# Crystals that contain arsenic and their calculated density, mean nearest-neighbour distance and formation energy

For 10 crystals that contain arsenic, the table gives the density, mean nearest-neighbour distance and formation energy. These are calculated values, obtained with PBEsol in VASP 6.6.1. The mean atomic mass is not a result of the calculations. It follows directly from the formula of each crystal.

```
crystal      structure  mean atomic mass (u)  density (g/cm³)  mean nearest-neighbour distance (Å)  formation energy (eV/atom)
Si3As4          P6_3/m                  54.8             3.71                                2.382                      0.2113
Al2SbAs2P           Cm                  59.4             3.96                                2.435                     -0.1319
Al5Sb3As2          R3m                  65.0             4.04                                2.546                     -0.2039
AlB5As3N3           Cm                  29.0             4.63                                1.726                     -0.1757
GaInAsP         Pmc2_1                  72.6             5.04                                2.427                     -0.2616
AlGa2In3As6         C2                  80.0             5.24                                2.512                     -0.2578
AlIn6As7         I-4m2                  88.6             5.37                                2.602                     -0.2208
CdHgAs4           F222                 102.1             6.80                                2.532                      0.0160
Lu2AsPO8         I-4m2                  48.7             6.84                                1.727                     -2.8413
InPd2As         Pmn2_1                 100.6             9.60                                2.577                     -0.4600
```

- There is a tendency for the mean atomic mass and the mean nearest-neighbour distance to rise together: crystals with a higher mean atomic mass usually have a larger mean nearest-neighbour distance.
- AlGa2In3As6 and Al5Sb3As2 go against this. Although AlGa2In3As6 has the higher mean atomic mass of the two (80.0 u and 65.0 u), its mean nearest-neighbour distance of 2.512 Å is smaller than the 2.546 Å of Al5Sb3As2.
- Likewise, CdHgAs4 has a higher mean atomic mass than AlIn6As7 (102.1 u and 88.6 u), while its mean nearest-neighbour distance is smaller: 2.532 Å for CdHgAs4 and 2.602 Å for AlIn6As7.
- The mean nearest-neighbour distance ranges from 1.726 Å for AlB5As3N3 up to 2.602 Å for AlIn6As7.

Some of these crystals exist only on paper, and calculations like these do not show which of them can be made.